Table of volume per atom, maximum zone-centre phonon frequency without LO shift and bulk modulus for crystals that contain tungsten

The table lists the volume per atom, maximum zone-centre phonon frequency without LO shift and bulk modulus of 11 crystals that contain tungsten, calculated with PET-MAD-S 1.6 in UPET.

\begin{tabular}{lrrrr}
\hline
crystal & structure & volume per atom (Å³) & max. phonon at Γ, no LO shift (cm⁻¹) & bulk modulus (GPa) \\
\hline
CsW2S6 & Fd-3m & 26.995 & 482.8 & 76 \\
NbW3 & Cmmm & 16.445 & 201.1 & 199 \\
TaW6 & C2/m & 16.191 & 194.9 & 220 \\
ReW3 & P2/m & 15.605 & 194.3 & 243 \\
W5Si9Ge & Fmm2 & 13.505 & 438.0 & 199 \\
WMoC & Pca2\_1 & 12.429 & 689.5 & 295 \\
HfTiW2O8 & Cmmm & 11.331 & 785.0 & 246 \\
HfWCN & Pmn2\_1 & 11.251 & 681.3 & 289 \\
Ta2WN3 & P-62m & 11.206 & 758.4 & 329 \\
TiTa2W2C5 & I4/mmm & 10.601 & 676.7 & 293 \\
Li2WGeO6 & P4/m & 10.056 & 887.5 & 167 \\
\hline
\end{tabular}

- The maximum zone-centre phonon frequency without LO shift ranges from 194.3 cm⁻¹ for ReW3 to 887.5 cm⁻¹ for Li2WGeO6.
- Volume per atom and maximum zone-centre phonon frequency without LO shift tend to run opposite ways: a larger volume per atom mostly means a lower maximum zone-centre phonon frequency without LO shift.
- CsW2S6 is an exception: its volume per atom is larger than that of ReW3 (26.995 Å³ against 15.605 Å³), yet its maximum zone-centre phonon frequency without LO shift is higher (482.8 cm⁻¹ against 194.3 cm⁻¹).